We calculate the density of states at the Fermi level and density of 9 crystals of three elements with WC in SIESTA and collect the values in the table below. The mean atomic mass does not come from the calculations. It follows from the formula.

```json
[
  {"crystal": "Zn2PdPt (Pmmm)", "DOS at the Fermi level (states/eV per atom)": 0.20, "mean atomic mass (u)": 108, "density (g/cm³)": 12.938},
  {"crystal": "LuAuSn (P6_3mc)", "DOS at the Fermi level (states/eV per atom)": 0.14, "mean atomic mass (u)": 164, "density (g/cm³)": 12.197},
  {"crystal": "BiVO4 (P-4m2)", "DOS at the Fermi level (states/eV per atom)": 0.28, "mean atomic mass (u)": 54, "density (g/cm³)": 7.653},
  {"crystal": "ZrTaSi2 (R-3m)", "DOS at the Fermi level (states/eV per atom)": 0.63, "mean atomic mass (u)": 82, "density (g/cm³)": 7.641},
  {"crystal": "CdAuP3 (C2/m)", "DOS at the Fermi level (states/eV per atom)": 0.22, "mean atomic mass (u)": 80, "density (g/cm³)": 6.720},
  {"crystal": "In4Sb3I3 (P2/m)", "DOS at the Fermi level (states/eV per atom)": 0.36, "mean atomic mass (u)": 121, "density (g/cm³)": 6.018},
  {"crystal": "CaCdO2 (P4/mmm)", "DOS at the Fermi level (states/eV per atom)": 0.10, "mean atomic mass (u)": 46, "density (g/cm³)": 5.345},
  {"crystal": "CaCuO2 (P4/mmm)", "DOS at the Fermi level (states/eV per atom)": 0.17, "mean atomic mass (u)": 34, "density (g/cm³)": 4.842},
  {"crystal": "CaCoO2 (P4/mmm)", "DOS at the Fermi level (states/eV per atom)": 0.75, "mean atomic mass (u)": 33, "density (g/cm³)": 4.823}
]
```

Of all entries, CaCoO2 reaches the highest density of states at the Fermi level (0.75 states/eV per atom), while CaCdO2 stays at the lowest (0.10 states/eV per atom). Sorting by the density of states at the Fermi level leaves the density without any clear pattern.